Calculated effective electron mass, effective hole mass and band gap for crystals of space group R-3

The table lists effective electron mass, effective hole mass and band gap for 8 crystals of space group R-3, calculated at the r2SCAN level with VASP.

| crystal | electron mass (mₑ) | hole mass (mₑ) | band gap (eV) |
|---|---|---|---|
| Li3SbS3 | 0.858 | 0.83 | 2.306 |
| AlInO3 | 0.302 | 2.20 | 3.323 |
| La2MgSiO6 | 0.862 | 1.78 | 4.473 |
| Sr6Li2SbAsO12 | 0.456 | 2.12 | 3.805 |
| La2CdNiO6 | 2.201 | 1.80 | 1.497 |
| ZnGeO3 | 0.254 | 2.12 | 3.115 |
| La2NiHgO6 | 2.043 | 1.08 | 1.095 |
| LiBiO3 | 0.391 | 2.75 | 1.680 |

The effective hole mass ranges from 0.83 mₑ for Li3SbS3 to 2.75 mₑ for LiBiO3. In general, the effective electron mass is smaller where the effective hole mass is larger. La2CdNiO6 and Li3SbS3 go against this tendency: La2CdNiO6 has the larger effective hole mass (1.80 mₑ against 0.83 mₑ), yet its effective electron mass is larger (2.201 mₑ against 0.858 mₑ). With effective hole masses of 1.78 mₑ and 1.80 mₑ, La2MgSiO6 and La2CdNiO6 are almost alike in effective hole mass, yet their effective electron masses differ clearly: 0.862 mₑ against 2.201 mₑ.